### Data for point defects in crystals that contain zirconium: maximum shift of a host atom, gap between filled and empty levels and defect formation energy

Below are 7 point defects in crystals that contain zirconium with their maximum shift of a host atom, gap between filled and empty levels and defect formation energy. All values are calculated, with PBEsol in Quantum ESPRESSO.

| crystal | crystal structure | defect | max. shift of a host atom (Å) | gap between filled and empty levels (eV) | defect formation energy (eV) |
|---|---|---|---|---|---|
| Ba2ZrTiO6 | Fm-3m | Ba vacancy, cell of 29 atoms | 0.1 | 0.00 | 8.947 |
| ZrSiC2 | P3m1 | Zr vacancy (site 1 of 4), cell of 47 atoms | 0.3 | 0.00 | 7.553 |
| ZrSi3O8 | P3 | O vacancy (site 3 of 4), cell of 35 atoms | 0.4 | 4.79 | 5.329 |
| ZrSiS | Cmme | Zr vacancy, +1.6% biaxial strain in the (110) plane, cell of 23 atoms | 0.1 | 0.00 | 4.780 |
| ZrTiPb2O6 | Pmm2 | Ti interstitial, cell of 31 atoms | 0.9 | 0.22 | 1.340 |
| ZrTi3O8 | Cm | H interstitial, cell of 37 atoms | 0.3 | 0.00 | 0.302 |
| Zr4Ru2N | Fd-3m | O interstitial, cell of 29 atoms | 0.0 | 0.00 | -4.747 |

No crystal here has a maximum shift of a host atom above that of the Ti interstitial in ZrTiPb2O6 (0.9 Å) or below that of the O interstitial in Zr4Ru2N (0.0 Å). As a rule, the maximum shift of a host atom and the gap between filled and empty levels rise together in this table, though not in every case. I note the Ti interstitial in ZrTiPb2O6 and the O vacancy in ZrSi3O8 as one departure from the rule. The maximum shift of a host atom of the Ti interstitial in ZrTiPb2O6 (0.9 Å) is larger than that of the O vacancy in ZrSi3O8 (0.4 Å), and still its gap between filled and empty levels, 0.22 eV, is smaller than 4.79 eV. I split the table into the 4 crystals that contain oxygen and the others. The mean maximum shift of a host atom is 0.4 Å for the first group and 0.1 Å for the second.

For the neutral defects listed, the energies are relative to the pure elements, with which atoms are exchanged.